# The maximum atomic spin moment and mean nearest-neighbour distance of films with (11-20) faces

Using GPAW and PBEsol, I worked out the maximum atomic spin moment and mean nearest-neighbour distance of 10 films with (11-20) faces. The results are gathered in the table.

| crystal | crystal structure | film | max. spin moment of an atom (μB) | mean nearest-neighbour distance (Å) |
|---|---|---|---|---|
| MnHgTeSe(11-20) | P3m1 | 8.8 Å | 4.16 | 2.546 |
| MnHgTe2(11-20) | R3m | 9.1 Å | 4.16 | 2.685 |
| MnCdTe2(11-20) | P-3m1 | 8.3 Å | 4.13 | 2.822 |
| MnCdSeS(11-20) | R3m | 3.8 Å | 4.11 | 2.419 |
| Ta2MnB6(11-20) | – | 9 Å, Mn at the surface | 2.51 | 1.941 |
| CoRh(11-20) | R-3m | 6.5 Å | 1.92 | 2.468 |
| CoCu2(11-20) | CdI2 type | 5.0 Å | 1.81 | 2.378 |
| Co3Ge2(11-20) | P-6m2 | 5.8 Å | 1.06 | 2.353 |
| Al2Co(11-20) | P-3m1 | 5.5 Å | 1.04 | 2.369 |
| V2C(11-20) | CdI2 type | 7.2 Å | 0.52 | 1.976 |

Crystals with a larger maximum atomic spin moment mostly turn out to have a larger mean nearest-neighbour distance as well. Ta2MnB6(11-20) and Al2Co(11-20) break the pattern. With 2.51 μB, Ta2MnB6(11-20) has the larger maximum atomic spin moment (against 1.04 μB for Al2Co(11-20)), while its mean nearest-neighbour distance of 1.941 Å is smaller than the 2.369 Å of Al2Co(11-20). Splitting the table in two, I get a mean maximum atomic spin moment of 3.81 μB for the 5 crystals that contain manganese and of 1.27 μB for the rest.